Formation energy and volume per atom across a set of crystals that contain barium

This section looks at 12 crystals that contain barium. For each of them, the formation energy and volume per atom were calculated with vdW-DF-C09, using SIESTA 5.4.2.

```
crystal              structure  formation energy (eV/atom)  volume per atom (Å³)
BaPd2Sb2                P4/mmm                      -0.676                 25.00
BaZrAl4Si3Ge                Pm                      -0.251                 21.00
BaBiO3                     R-3                      -2.141                 16.76
Ba2LaSbO6                  R-3                      -2.941                 16.15
Ba2CuSb2O6              I4/mmm                      -1.792                 15.87
Ba2HfPbO6               P4/mmm                      -2.831                 15.22
Ba2Sc2CuO6              I4/mmm                      -2.726                 14.49
BaSnO3        cubic perovskite                      -2.568                 14.31
Ba2SrHf3O9                Cmmm                      -3.707                 14.27
Ba2ZrTiO6                 P4mm                      -3.623                 13.78
Ba2TiSnO6                Fm-3m                      -2.997                 13.44
BaTiO3                     R3m                      -3.632                 12.74
```

BaZrAl4Si3Ge has the highest formation energy in the table (-0.251 eV/atom), while the lowest formation energy belongs to Ba2SrHf3O9 (-3.707 eV/atom). As a rough trend, the formation energy is higher for crystals whose volume per atom is larger. Ba2LaSbO6 and BaSnO3 go against this tendency. Ba2LaSbO6 has the larger volume per atom of the two (16.15 Å³ against 14.31 Å³), but its formation energy (-2.941 eV/atom) is lower than that of BaSnO3 (-2.568 eV/atom). If the table is split, the 3 crystals that contain titanium give a mean formation energy of -3.417 eV/atom, and the remaining crystals give -2.181 eV/atom.